# Films that contain fluorine compared by ionisation energy, minimum direct gap and electron affinity

For 18 films that contain fluorine, the ionisation energy, minimum direct gap and electron affinity were calculated with GPAW at the HSE06@PBE level and are given in the table. The calculations used crystal structures relaxed with PBEsol.

| crystal | crystal structure | film | ionisation energy (eV) | minimum direct gap (eV) | electron affinity (eV) |
|---|---|---|---|---|---|
| KF(001) | rock salt | 21.2 Å | 7.83 | 7.179 | 0.65 |
| RbF(001) | rock salt | 11.2 Å | 7.44 | 6.847 | 0.67 |
| Na4H3F(110) | P4/mmm | 7.1 Å | 5.02 | 4.360 | 0.72 |
| KYF4(11-20) | R-3m | 7.9 Å | 9.42 | 8.500 | 0.92 |
| KLuF4(11-20) | R-3m | 3.9 Å | 9.89 | 8.932 | 1.11 |
| NaF(110) | rock salt | 13.1 Å | 8.08 | 6.971 | 1.11 |
| YOF(0001) | R-3m | 12.5 Å | 7.61 | 6.572 | 1.26 |
| SrCa2F6(10-10) | P-3m1 | 6.8 Å | 9.37 | 8.122 | 1.32 |
| CaPbF4(010) | P2_1/m | 5.6 Å | 7.38 | 6.063 | 1.39 |
| SrCdSbF(100) | P4/nmm | 8.9 Å | 3.34 | 1.082 | 2.30 |
| Sn2IF3(110) | Cmcm | 8.1 Å | 5.96 | 3.497 | 2.47 |
| Mg2Zn3F10(001) | – | 8 Å, Mg at the surface | 9.15 | 6.937 | 2.52 |
| BaZnAsF(100) | P4/nmm | 6.3 Å | 3.89 | 1.538 | 2.63 |
| BaCdPF(100) | P4/nmm | 6.4 Å | 4.15 | 1.529 | 2.75 |
| PbBrF(100) | P4/nmm | 6.2 Å | 6.51 | 3.704 | 3.00 |
| KSbF6(001) | Fm-3m | 9.0 Å | 11.63 | 7.888 | 3.74 |
| LiAgF2(11-20) | P6_3/mmc | 7.3 Å | 7.73 | 3.583 | 4.16 |
| GaF3(10-10) | R-3c | 7.2 Å | 11.45 | 5.914 | 5.54 |

There is a tendency for the ionisation energy to be higher in crystals whose minimum direct gap is larger. KF(001) has a larger minimum direct gap than GaF3(10-10) (7.179 eV against 5.914 eV), but its ionisation energy is lower (7.83 eV against 11.45 eV).